## Calculated surface energy and electron affinity of films that contain strontium

Below you will find 10 films that contain strontium. Their surface energy and electron affinity were computed with PBEsol in VASP 6.6.1.

```
crystal	crystal structure	film	surface energy (J/m²)	electron affinity (eV)
BaSrHfTiO6(100)	I-4	11.4 Å	1.190	3.26
Sr2LiReO6(100)	I4/m	11.0 Å	1.139	4.92
SrZnO2(001)	Pnma	16.9 Å	1.066	3.39
Sr2ZrTiO6(100)	I4/m	5.6 Å	1.001	1.84
SrHfSb2(11-20)	R-3m	8.4 Å	0.829	3.75
SrZnAsF(100)	P4/nmm	6.1 Å	0.789	3.01
Sr4Sb2O(100)	I4/mmm	9.9 Å	0.759	2.38
SrCaH4(010)	Pmc2_1	13.9 Å	0.708	1.10
SrO(001)	rock salt	15.4 Å	0.573	1.05
SrCa2F6(100)	I4/mmm	3.9 Å	0.527	1.21
```

If you compare pairs of crystals, the one with the larger electron affinity mostly also has the higher surface energy. Compare SrHfSb2(11-20) with BaSrHfTiO6(100): SrHfSb2(11-20) has a larger electron affinity (3.75 eV versus 3.26 eV), and still its surface energy of 0.829 J/m² is lower than the 1.190 J/m² of BaSrHfTiO6(100).